**Table of lattice parameter a, maximum zone-centre phonon frequency without LO shift and minimum optical phonon frequency for crystals with the half-Heusler structure**

Listed here are 13 crystals with the half-Heusler structure together with their lattice parameter a, maximum zone-centre phonon frequency without LO shift and minimum optical phonon frequency. All values were obtained from MACE-MPA-0 calculations carried out in MACE 0.3.16.

```
crystal	a (Å)	max. phonon at Γ, no LO shift (cm⁻¹)	min. optical phonon at Γ (cm⁻¹)
NiReGe	5.64	193.82	136
ScNiP	5.65	290.57	257
NiSiAs	5.70	220.72	152
ZrCoAs	5.84	243.89	213
ZrNiGe	5.90	232.50	207
TiMoSi	5.91	252.52	180
NbCoSb	5.95	212.13	161
ZnAlPd	5.95	223.78	161
MnPtSb	6.25	167.16	153
HoNiSb	6.35	174.93	148
TbNiSb	6.38	167.85	150
MnAuSb	6.47	115.69	112
CdPtPb	6.63	98.08	92
```

- Values of the lattice parameter a extend from 6.63 Å in the case of CdPtPb to 5.64 Å in the case of NiReGe.
- There is a general tendency for the lattice parameter a to be smaller when the maximum zone-centre phonon frequency without LO shift is higher.
- Compared with NiReGe, TiMoSi has a higher maximum zone-centre phonon frequency without LO shift (252.52 cm⁻¹ versus 193.82 cm⁻¹) but a larger lattice parameter a (5.91 Å versus 5.64 Å), contrary to the general pattern.
- A mean lattice parameter a of 6.28 Å is found for the 5 crystals that contain antimony, against 5.90 Å for all others in the table.